Exercise: minimum direct gap, electron affinity and ionisation energy for a set of films with (001) faces

In the table, 7 films with (001) faces appear with their minimum direct gap, electron affinity and ionisation energy. Each value was calculated with PBE in CP2K 2026.2.

\begin{tabular}{lrrrrr}
\hline
crystal & crystal structure & film & minimum direct gap (eV) & electron affinity (eV) & ionisation energy (eV) \\
\hline
CO2(001) & P4\_12\_12 & 12.7 Å & 5.736 & 3.7 & 9.276 \\
NaBr(001) & rock salt & 15.1 Å & 4.128 & 2.5 & 6.588 \\
YNbO4(001) & P2/c & 8.0 Å & 3.666 & 3.7 & 7.241 \\
SiGeO4(001) & P2\_1/c & 9.4 Å & 2.566 & 4.5 & 7.094 \\
Si(001) & diamond & 15.0 Å, H-capped & 1.159 & 3.8 & 4.941 \\
Ge(001) & diamond & 8.5 Å, H-capped & 1.083 & 3.8 & 4.891 \\
PbSe(001) & rock salt & 9.2 Å & 0.834 & 3.7 & 4.550 \\
\hline
\end{tabular}

The ionisation energy was highest for CO2(001) and lowest for PbSe(001), with values of 9.276 eV and 4.550 eV. When the crystals were compared by minimum direct gap and by ionisation energy, a larger minimum direct gap was mostly matched by a higher ionisation energy.

One exception was NaBr(001). Its minimum direct gap of 4.128 eV was larger than the 3.666 eV of YNbO4(001), but its ionisation energy of 6.588 eV was lower than the 7.241 eV of YNbO4(001). The 3 crystals that contain oxygen had a mean ionisation energy of 7.870 eV, against 5.242 eV for the rest.